# Net spin moments per atom: calculated values for crystals that contain oxygen

The table lists the net spin moments per atom of 13 crystals that contain oxygen, calculated with RPBE in SIESTA 5.4.2. The structures used here come from an earlier relaxation with PBE. Unlike the calculated properties, the mean atomic mass requires nothing beyond the formula.

```
crystal            structure  net moment per atom (μB)  mean atomic mass (u)
Li2Mn3CuO8              R-3m                     0.567                 26.45
Li4CoCuO4               P2/m                     0.028                 21.42
RuPbO3      cubic perovskite                     0.381                 71.25
RbLiTi4O8              F-43m                     0.080                 29.42
La2AlRuO6               C2/m                     0.100                 50.19
Co3O2F4               Pmn2_1                     0.778                 31.64
LiCrO2                  C2/m                     0.000                 22.73
Cu2GeSnO6                 R3                     0.200                 41.44
Sc2FeNiO6                 R3                     0.200                 30.04
MnHgPb2O4             P4/mmm                     0.000                 91.74
CaFePbBiO6             F-43m                     0.297                 60.81
HfVO4                     Pc                     0.167                 48.90
FeNiGe2O6                R-3                     0.600                 35.58
```

The table shows no clear relation between mean atomic mass and net spin moment per atom.

A calculated result does not establish that a crystal can be made, and some of the crystals considered here exist only on paper.